**Minimum direct gap, ionisation energy and electron affinity computed for films with (11-20) faces**

The table below lists the minimum direct gap, ionisation energy and electron affinity of 8 films with (11-20) faces, calculated with PBE in GPAW.

```
crystal           crystal structure              film  minimum direct gap (eV)  ionisation energy (eV)  electron affinity (eV)
MgCdSe2(11-20)                 P3m1             6.5 Å                      2.2                     6.0                     3.8
Ag2BrCl(11-20)                 R-3m             8.1 Å                      1.1                     5.8                     4.6
Mg2ZnCdO4(11-20)               P3m1             5.0 Å                      1.8                     5.6                     3.9
MgCdTe2(11-20)                  R3m            11.6 Å                      1.7                     5.5                     3.8
MgSiN2(11-20)                  P3m1             6.2 Å                      1.9                     5.0                     3.1
GaCuS2(11-20)                  P3m1             7.6 Å                      0.7                     4.9                     4.2
Si(11-20)                       R-3  11.8 Å, H-capped                      0.8                     4.6                     3.9
BaHfBiSb(11-20)                 R3m             4.4 Å                      0.8                     3.9                     3.1
```

In general, a higher ionisation energy is accompanied by a larger minimum direct gap. Not all crystals follow this pattern. The ionisation energy is higher for Ag2BrCl(11-20) (5.8 eV) than for MgSiN2(11-20) (5.0 eV), whereas the minimum direct gap of Ag2BrCl(11-20) (1.1 eV) is smaller than that of MgSiN2(11-20) (1.9 eV). The ionisation energy is highest for MgCdSe2(11-20) (6.0 eV) and lowest for BaHfBiSb(11-20) (3.9 eV). The 3 crystals that contain cadmium have a mean ionisation energy of 5.7 eV, compared with 4.8 eV for the remainder.